This table gives calculated values of the density of states near the Fermi level and maximum atomic spin moment for 6 point defects in crystals that contain nitrogen, with every calculation done in VASP 6.6.1 at the r2SCAN level. For the structures, I used geometries that had been relaxed earlier with PBE.

```
crystal   crystal structure                               defect  DOS within 0.4 eV of the Fermi level (states/eV per atom)  max. spin moment of an atom (μB)
HfTi2CN2             I4/mmm            V-doped, cell of 30 atoms                                                      0.340                             1.695
TaNbVN3                P3m1                              16.7% O                                                      0.227                             0.677
Ti4VCN4                 R3m                                25% O                                                      0.443                             1.984
Mn6Ga2CN             P4/mmm                             8.33% Cu                                                      0.532                             3.012
FeNiN                P4/mmm  Fe-on-Ni antisite, cell of 24 atoms                                                      0.663                             2.790
Zr2VN3                P-3m1                               25% Ti                                                      0.523                             1.493
```

At 0.663 states/eV per atom, the density of states near the Fermi level of the Fe-on-Ni antisite in FeNiN is the highest in the table, whereas TaNbVN3 with 16.7% O has the lowest density of states near the Fermi level, with 0.227 states/eV per atom. Crystals with a larger maximum atomic spin moment tend to have a higher density of states near the Fermi level as well, although this is a general tendency and not a strict rule. Not all crystals fit this pattern, as the case of V-doped HfTi2CN2 and Zr2VN3 with 25% Ti shows: the maximum atomic spin moment of V-doped HfTi2CN2 is larger (1.695 μB against 1.493 μB), while its density of states near the Fermi level is lower (0.340 states/eV per atom against 0.523 states/eV per atom).